The following table covers 15 crystals of space group Pmma. It shows their calculated lattice parameter b and Fermi velocity, obtained with PBEsol in GPAW.

```json
[
  {"crystal": "Te", "b (Å)": 3.11, "mean Fermi velocity (×10⁵ m/s)": 11.6},
  {"crystal": "CoW", "b (Å)": 2.64, "mean Fermi velocity (×10⁵ m/s)": 3.8},
  {"crystal": "MgPb", "b (Å)": 3.54, "mean Fermi velocity (×10⁵ m/s)": 11.4},
  {"crystal": "TiPt", "b (Å)": 2.74, "mean Fermi velocity (×10⁵ m/s)": 3.4},
  {"crystal": "ZnCu", "b (Å)": 2.73, "mean Fermi velocity (×10⁵ m/s)": 11.6},
  {"crystal": "PtMo", "b (Å)": 2.72, "mean Fermi velocity (×10⁵ m/s)": 3.7},
  {"crystal": "CdAu", "b (Å)": 3.09, "mean Fermi velocity (×10⁵ m/s)": 12.1},
  {"crystal": "CoPt", "b (Å)": 2.67, "mean Fermi velocity (×10⁵ m/s)": 3.2},
  {"crystal": "VPt", "b (Å)": 2.67, "mean Fermi velocity (×10⁵ m/s)": 3.1},
  {"crystal": "AgMo", "b (Å)": 2.66, "mean Fermi velocity (×10⁵ m/s)": 3.8},
  {"crystal": "Se", "b (Å)": 2.77, "mean Fermi velocity (×10⁵ m/s)": 11.3},
  {"crystal": "MgCd", "b (Å)": 3.20, "mean Fermi velocity (×10⁵ m/s)": 9.6},
  {"crystal": "TiCu", "b (Å)": 2.66, "mean Fermi velocity (×10⁵ m/s)": 2.7},
  {"crystal": "PtRe", "b (Å)": 2.73, "mean Fermi velocity (×10⁵ m/s)": 3.6},
  {"crystal": "IrW", "b (Å)": 2.76, "mean Fermi velocity (×10⁵ m/s)": 5.9}
]
```

Most crystals with a higher Fermi velocity also have a larger lattice parameter b. This is a tendency, not a strict rule. Not every pair fits. Compare CoW (Fermi velocity 3.8 ×10⁵ m/s, lattice parameter b 2.64 Å) with TiPt (Fermi velocity 3.4 ×10⁵ m/s, lattice parameter b 2.74 Å). The Fermi velocity is higher for CoW, and yet the lattice parameter b is smaller. MgPb and ZnCu have nearly the same Fermi velocity, 11.4 ×10⁵ m/s and 11.6 ×10⁵ m/s. Their values of lattice parameter b, however, differ clearly: 3.54 Å against 2.73 Å. The highest Fermi velocity in this set belongs to CdAu, and the lowest Fermi velocity belongs to TiCu. Their values are 12.1 ×10⁵ m/s and 2.7 ×10⁵ m/s. Of the crystals in the table, 5 contain platinum. These have a mean Fermi velocity of 3.4 ×10⁵ m/s. The other crystals have a mean of 8.4 ×10⁵ m/s.